Calculations with LDA in GPAW 26.7.0 were carried out for 17 crystals of 5 elements. The table lists the resulting band gap, volume per atom and effective hole mass.

```json
[
  {"crystal": "BaSrTiSnO6", "structure": "Pmmm", "band gap (eV)": 2.865, "volume per atom (Å³)": 12.6, "hole mass (mₑ)": 1.054},
  {"crystal": "SrTiSnPbO6", "structure": "I-4", "band gap (eV)": 2.853, "volume per atom (Å³)": 12.2, "hole mass (mₑ)": 1.256},
  {"crystal": "YTaSiGeO8", "structure": "I-4m2", "band gap (eV)": 3.557, "volume per atom (Å³)": 11.2, "hole mass (mₑ)": 2.440},
  {"crystal": "Al5GaAsPN4", "structure": "P3", "band gap (eV)": 0.635, "volume per atom (Å³)": 13.5, "hole mass (mₑ)": 0.527},
  {"crystal": "BaSrTaAlO6", "structure": "F-43m", "band gap (eV)": 3.637, "volume per atom (Å³)": 11.9, "hole mass (mₑ)": 1.124},
  {"crystal": "BaCaScTaO6", "structure": "F-43m", "band gap (eV)": 3.086, "volume per atom (Å³)": 12.9, "hole mass (mₑ)": 1.230},
  {"crystal": "Zn3Al3As2PS3", "structure": "Cm", "band gap (eV)": 1.427, "volume per atom (Å³)": 20.0, "hole mass (mₑ)": 0.301},
  {"crystal": "NaSrLiGeS4", "structure": "I-4", "band gap (eV)": 2.235, "volume per atom (Å³)": 20.9, "hole mass (mₑ)": 1.235},
  {"crystal": "Zn3SiGe2C3S3", "structure": "P31m", "band gap (eV)": 1.385, "volume per atom (Å³)": 14.2, "hole mass (mₑ)": 0.519},
  {"crystal": "Al3Ga2SbAs2P2", "structure": "Cm", "band gap (eV)": 0.823, "volume per atom (Å³)": 22.4, "hole mass (mₑ)": 0.329},
  {"crystal": "HfSiGeSnO8", "structure": "P-1", "band gap (eV)": 2.290, "volume per atom (Å³)": 10.2, "hole mass (mₑ)": 1.489},
  {"crystal": "Zn8Cd2TeSe4S5", "structure": "Pm", "band gap (eV)": 0.888, "volume per atom (Å³)": 21.4, "hole mass (mₑ)": 0.315},
  {"crystal": "Ba4ZrHfSi4O16", "structure": "P4", "band gap (eV)": 4.319, "volume per atom (Å³)": 14.6, "hole mass (mₑ)": 2.706},
  {"crystal": "KBaZrNbO6", "structure": "F-43m", "band gap (eV)": 2.324, "volume per atom (Å³)": 13.2, "hole mass (mₑ)": 1.328},
  {"crystal": "MgSc2ZnAl2O8", "structure": "Imm2", "band gap (eV)": 3.968, "volume per atom (Å³)": 10.3, "hole mass (mₑ)": 1.073},
  {"crystal": "MgZnGaAgS4", "structure": "I-4", "band gap (eV)": 1.775, "volume per atom (Å³)": 20.3, "hole mass (mₑ)": 0.538},
  {"crystal": "Zn8Cd2Te3Se4S3", "structure": "Pm", "band gap (eV)": 0.577, "volume per atom (Å³)": 23.0, "hole mass (mₑ)": 0.329}
]
```

In most cases, the crystals with the larger effective hole mass also showed the larger band gap. HfSiGeSnO8 and MgSc2ZnAl2O8 went against this trend. HfSiGeSnO8 had the larger effective hole mass of the two (1.489 mₑ against 1.073 mₑ), yet its band gap was smaller: 2.290 eV against 3.968 eV.